We look at 9 films that contain selenium. Their minimum direct gap and surface energy were calculated with r2SCAN+D3(BJ)-ATM. The code was the unnamed code.

```
crystal          crystal structure    film  minimum direct gap (eV)  surface energy (J/m²)
RuPSe(010)                  P2_1/c   5.9 Å                    0.435                  1.439
SrAlGaSe4(100)              P4/nbm   3.8 Å                    2.913                  0.355
CuBSe2(110)                  I-42d   5.6 Å                    1.018                  0.439
InAgSe2(110)                 I-42d  10.7 Å                    1.346                  0.442
Bi2SeO6(110)                  Ccce   5.3 Å                    3.550                  0.356
In2AgAsSe2(100)              I-4m2   4.3 Å                    0.588                  0.469
AlCuSe2(110)                 I-42d  10.0 Å                    1.726                  0.595
Nb2Se3(010)                 P2_1/m   3.4 Å                    0.184                  0.806
Rb2Se(110)            antifluorite  23.0 Å                    2.083                  0.295
```

RuPSe(010) has the highest surface energy, at 1.439 J/m². Rb2Se(110) has the lowest, at 0.295 J/m². Compare surface energy and minimum direct gap. In most cases, the crystal with the higher surface energy has the smaller minimum direct gap. Bi2SeO6(110) and Rb2Se(110) are one exception. The surface energy of Bi2SeO6(110) is higher (0.356 J/m² against 0.295 J/m²). But its minimum direct gap is larger (3.550 eV against 2.083 eV).